Bulk modulus, density and transverse speed of sound of crystals that contain oxygen

The bulk modulus, density and transverse speed of sound of 9 crystals that contain oxygen were calculated with PET-OMat-S, using UPET, and are given in the table.

```json
[
  {"crystal": "W2SiGeO8 (Cmm2)", "bulk modulus (GPa)": 223.9, "density (g/cm³)": 7.8, "transverse speed of sound (km/s)": 3.75},
  {"crystal": "SiO2 (P3_121)", "bulk modulus (GPa)": 38.5, "density (g/cm³)": 2.5, "transverse speed of sound (km/s)": 4.14},
  {"crystal": "MgCu3O4 (Pm)", "bulk modulus (GPa)": 89.5, "density (g/cm³)": 5.0, "transverse speed of sound (km/s)": 2.11},
  {"crystal": "KScTi2O6 (P4/mmm)", "bulk modulus (GPa)": 173.9, "density (g/cm³)": 4.0, "transverse speed of sound (km/s)": 4.10},
  {"crystal": "MoTeO6 (P4/mmm)", "bulk modulus (GPa)": 178.8, "density (g/cm³)": 4.8, "transverse speed of sound (km/s)": 5.27},
  {"crystal": "Li2FeSiO4 (I-42m)", "bulk modulus (GPa)": 45.2, "density (g/cm³)": 3.1, "transverse speed of sound (km/s)": 4.39},
  {"crystal": "CdCu3O4 (Pm)", "bulk modulus (GPa)": 96.0, "density (g/cm³)": 6.1, "transverse speed of sound (km/s)": 1.75},
  {"crystal": "NaVZnO4 (Cmcm)", "bulk modulus (GPa)": 72.8, "density (g/cm³)": 3.8, "transverse speed of sound (km/s)": 2.23},
  {"crystal": "CrCoPt2O4 (P-1)", "bulk modulus (GPa)": 195.2, "density (g/cm³)": 10.6, "transverse speed of sound (km/s)": 2.98}
]
```

Of all entries, CrCoPt2O4 has the highest density, 10.6 g/cm³, and SiO2 the lowest density, 2.5 g/cm³. Crystals with a higher density mostly have a higher bulk modulus, with some exceptions. One exception: the density of MgCu3O4 is higher than that of KScTi2O6, 5.0 g/cm³ against 4.0 g/cm³, yet its bulk modulus, 89.5 GPa, is lower than 173.9 GPa.